Using MACE-MPA-0 as implemented in MACE, we computed the formation energy and mean nearest-neighbour distance of 11 crystals of four elements, and the table shows them side by side.

| crystal | structure | formation energy (eV/atom) | mean nearest-neighbour distance (Å) |
|---|---|---|---|
| AlGa3Sb3As | R3m | -0.196 | 2.61 |
| CoNiSi4Ge2 | Pm | -0.096 | 2.32 |
| WMoSiC | P3m1 | -0.065 | 2.29 |
| K2ZrRuO6 | Fm-3m | -2.031 | 2.15 |
| Al2Ga3As2N3 | R3m | -0.368 | 2.08 |
| Ti4Zn3SnO12 | Im-3 | -2.442 | 2.03 |
| Hf2Ge3SnO9 | P3m1 | -2.265 | 2.02 |
| Zr2HfSiO8 | P-4m2 | -3.078 | 1.99 |
| SrNbAsO6 | P312 | -2.388 | 1.96 |
| Hf2TiGeO8 | P-4m2 | -2.922 | 1.96 |
| ZrTiGe2O6 | Amm2 | -2.344 | 1.96 |

In most rows, formation energy and mean nearest-neighbour distance move together: a higher formation energy usually comes with a larger mean nearest-neighbour distance. The rule does not hold for every pair. WMoSiC has a higher formation energy than AlGa3Sb3As (-0.065 eV/atom against -0.196 eV/atom), yet a smaller mean nearest-neighbour distance (2.29 Å against 2.61 Å). Averaged over the 7 crystals that contain oxygen, the formation energy comes to -2.496 eV/atom. For the others it is -0.181 eV/atom.